Crystals that contain zirconium: formation energy, density and volume per atom

This section reports the formation energy, density and volume per atom of 13 crystals that contain zirconium. The values were computed at the PBE level using CP2K. The mean atomic mass is not a calculated result. It follows directly from the chemical formula. These calculations say nothing about whether every crystal listed can be made. Some of the crystals exist only on paper.

```
crystal       structure  formation energy (eV/atom)  mean atomic mass (u)  density (g/cm³)  volume per atom (Å³)
ZrSi4Ge4SnC2       Pmm2                      0.2733                  53.1              4.5                 19.51
Zr2Si3Ge4C          R3m                      0.2155                  56.9              5.2                 18.35
Zr2AlP           Pmn2_1                     -0.9200                  60.1              5.5                 18.10
ZrP2               Pnma                     -1.0371                  51.1              5.0                 16.81
ZrTaSi2Ge2           P2                     -0.4202                  78.9              7.9                 16.50
Zr2WMoSi4Ge4       Pmm2                     -0.2014                  72.1              7.5                 16.05
Zr3MoN2            Imm2                     -1.0550                  66.3              7.1                 15.40
BaZrHfSnO6          R3m                     -2.9217                  62.2              6.9                 14.98
Zr3HfO8            C222                     -3.4507                  48.3              5.5                 14.53
Sr2ZrSnO6        P4/mmm                     -2.6582                  48.1              5.5                 14.41
Y2Zr2O7           Fd-3m                     -3.4803                  42.9              5.4                 13.32
ZrTiC2           P4/mmm                     -0.8280                  40.8              5.7                 11.80
ZrHfO4             Pmmn                     -3.4902                  55.6              8.1                 11.37
```

The formation energy and the volume per atom tend to increase together. The tendency does not hold for ZrTiC2 and BaZrHfSnO6: ZrTiC2 has the higher formation energy, -0.8280 eV/atom against -2.9217 eV/atom, but a smaller volume per atom, 11.80 Å³ against 14.98 Å³. The volume per atom ranges from 11.37 Å³ for ZrHfO4 to 19.51 Å³ for ZrSi4Ge4SnC2. The mean volume per atom is 17.60 Å³ for the 4 crystals that contain germanium. It is 14.52 Å³ for all other crystals in the table.